Calculated maximum gap near the Fermi level and change in volume per atom of point defects in crystals that contain silicon

For 14 point defects in crystals that contain silicon we tabulate the maximum gap near the Fermi level and change in volume per atom. These are computed results, obtained with PBEsol using VASP.

| crystal | crystal structure | defect | max. gap near the Fermi level (eV) | change in volume (%) |
|---|---|---|---|---|
| Si5PbN8 | R-3m | O-doped, cell of 28 atoms | 0.5 | 13.6 |
| SiGe2SnO8 | C2/m | 4.17% Cl | 1.5 | 5.9 |
| SiC | wurtzite | Sb-doped, cell of 48 atoms | 1.6 | 4.3 |
| Si3GeO8 | Cmmm | 8.33% Sb | 2.6 | 4.2 |
| Si5SnC6 | Cm | 16.7% B | 0.7 | 3.0 |
| SiO2 | P3_221 | 16.7% N | 4.1 | 2.4 |
| Y2Si2O7 | P2_1/m | Bi-doped, cell of 44 atoms | 3.5 | 1.7 |
| Si9Ge | I-4 | Bi-doped, cell of 40 atoms | 0.3 | 1.4 |
| VCoSi | I-4m2 | Nb-doped, −1% biaxial strain in the (001) plane, cell of 24 atoms | 0.5 | 1.0 |
| SiGe | R3m | 6.67% Ga | 0.4 | 0.4 |
| Na2SiO3 | Cmc2_1 | 12.5% Zn | 2.8 | 0.3 |
| SiGe3 | R3m | Ga-doped, cell of 28 atoms | 0.2 | 0.1 |
| Ti2Si3C5 | R3m | 20% N | 0.6 | -1.9 |
| SnSiO4 | P-42_1m | Ge-doped, cell of 24 atoms | 2.2 | -3.1 |

In this table there is no clear relation between the maximum gap near the Fermi level and the change in volume per atom. The change in volume per atom ranges from -3.1 % for Ge-doped SnSiO4 up to 13.6 % for O-doped Si5PbN8.